### Point defects in crystals that contain tellurium: outward shift of the neighbours and defect formation energy

This table covers 8 point defects in crystals that contain tellurium. For each, it gives the outward shift of the neighbours and defect formation energy. We calculated them with LDA in SIESTA 5.4.2.

```
crystal	crystal structure	defect	mean outward shift of neighbours (Å)	defect formation energy (eV)
Cd2HgTe3	I-4m2	Hg vacancy, cell of 29 atoms	-0.396	1.83
Sn2TeSeS2	P3m1	Sn vacancy (next to 3 S and 3 Te), cell of 23 atoms	-0.194	2.43
MgHgTe2	R3m	Hg-on-Te antisite (next to 1 Hg and 3 Mg), cell of 28 atoms	-0.161	2.56
GaTlGe2Te2	R3m	Ge-on-Tl antisite, cell of 24 atoms	-0.128	0.10
MgZnCdTe3	P3m1	Zn-on-Mg antisite, cell of 24 atoms	-0.101	1.25
ZrTeSe	P3m1	Zr vacancy, cell of 26 atoms	-0.071	5.15
ZrTiTe2Se2	P2/m	Zr vacancy, −0.8% biaxial strain in the (001) plane, cell of 23 atoms	-0.065	4.82
SnBiSbTe4	R3m	Sn-on-Bi antisite, cell of 28 atoms	-0.024	-0.09
```

There is no clear trend between the defect formation energy and the outward shift of the neighbours among these crystals. The defect formation energy ranges from -0.09 eV for the Sn-on-Bi antisite in SnBiSbTe4 to 5.15 eV for the Zr vacancy in ZrTeSe. Among these crystals, 3 contain selenium. Their mean defect formation energy is 4.13 eV. For the rest it is 1.13 eV. All defects are neutral, and their energies refer to exchange of atoms with the pure elements.